This table holds calculated formation energy, maximum zone-centre phonon frequency without LO shift, mean nearest-neighbour distance and density for 9 crystals of three elements. The method was PET-MAD-S 1.6, and the program was UPET 0.3.1.

| crystal | formation energy (eV/atom) | max. phonon at Γ, no LO shift (cm⁻¹) | mean nearest-neighbour distance (Å) | density (g/cm³) |
|---|---|---|---|---|
| Ba6MgSc (P-6m2) | 0.18 | 115.8 | 3.976 | 3.78 |
| Sn2PbP2 (P-4m2) | 0.14 | 205.1 | 2.775 | 6.69 |
| Li2CdSb (Heusler) | -0.44 | 283.1 | 2.929 | 5.32 |
| NaAgF2 (R-3m) | -2.07 | 326.6 | 2.327 | 5.26 |
| Ca3TeC (Pm-3m) | -0.75 | 363.2 | 2.704 | 3.47 |
| Nb3Mo5N8 (Cm) | -0.80 | 594.8 | 2.173 | 8.69 |
| GeSiC2 (P3m1) | 0.02 | 859.0 | 1.916 | 4.65 |
| Si5GeN8 (Pm) | -1.11 | 1038.4 | 1.737 | 3.61 |
| LaB5C (P4mm) | -0.42 | 1183.5 | 1.834 | 4.92 |

A larger mean nearest-neighbour distance usually goes with a lower maximum zone-centre phonon frequency without LO shift in this table. Compare Li2CdSb and Sn2PbP2. Li2CdSb has the larger mean nearest-neighbour distance, 2.929 Å against 2.775 Å. Its maximum zone-centre phonon frequency without LO shift, 283.1 cm⁻¹, is still higher than the 205.1 cm⁻¹ of Sn2PbP2. Top of the range in maximum zone-centre phonon frequency without LO shift: LaB5C, 1183.5 cm⁻¹. Bottom: Ba6MgSc, 115.8 cm⁻¹.